# Table of Poisson's ratio and Young's modulus, crystals that contain selenium

All values below are calculated results, not measurements: Poisson's ratio and Young's modulus of 9 crystals that contain selenium, obtained with PBEsol using VASP.

```
crystal,Poisson's ratio,Young's modulus (GPa)
FeSeS (P2_12_12),0.195,275.15
Al4SeCN2 (I-42m),0.254,212.17
Mg3Zn2Se5 (Immm),0.275,95.87
Zn5Te2Se3 (Imm2),0.301,69.48
MgPbTeSe (R3m),0.284,67.53
TeSe (C2),0.242,50.17
GaInAg2Se4 (I-4),0.370,44.63
Mg3TeSeS (Imm2),0.362,38.27
Ag2Se (Cmcm),0.350,26.08
```

The Poisson's ratio of GaInAg2Se4 is the highest in the set (0.370), and that of FeSeS is the lowest (0.195). Young's modulus and Poisson's ratio run against each other here: a higher Young's modulus mostly comes with a lower Poisson's ratio. Compare Mg3Zn2Se5 with TeSe: Young's modulus 95.87 GPa against 50.17 GPa, so Mg3Zn2Se5 has the higher Young's modulus. Its Poisson's ratio, 0.275, is still higher than the 0.242 of TeSe.